## Films with (11-20) faces: surface energy and mean nearest-neighbour distance

The 8 films with (11-20) faces in this table are compared by surface energy and mean nearest-neighbour distance. The calculations used PET-MAD-S 1.6 and were run in UPET.

```
crystal          crystal structure   film  surface energy (J/m²)  mean nearest-neighbour distance (Å)
VWN2(11-20)                  P-6m2  4.2 Å                   3.03                                 2.02
CaSi2(11-20)             CdI2 type  3.9 Å                   0.88                                 2.63
Al2BAs3(11-20)                P3m1  5.7 Å                   0.66                                 2.20
Mg2PBr(11-20)                  R3m  8.5 Å                   0.41                                 2.46
NbSbF(11-20)                   R3m  4.6 Å                   0.62                                 2.33
Zn5Se2S3(11-20)                R3m  7.7 Å                   0.45                                 2.31
GeTe(11-20)                    R3m  8.4 Å                   0.27                                 2.79
TaVN2(11-20)                 P-6m2  4.3 Å                   3.37                                 2.01
```

TaVN2(11-20) has the highest surface energy in the table (3.37 J/m²). The lowest surface energy is found for GeTe(11-20) (0.27 J/m²). Crystals with a higher surface energy tend to have a smaller mean nearest-neighbour distance. CaSi2(11-20) and Zn5Se2S3(11-20) run against this tendency. Although the surface energy of CaSi2(11-20) is higher, 0.88 J/m² as against 0.45 J/m², its mean nearest-neighbour distance (2.63 Å) is larger than that of Zn5Se2S3(11-20) (2.31 Å).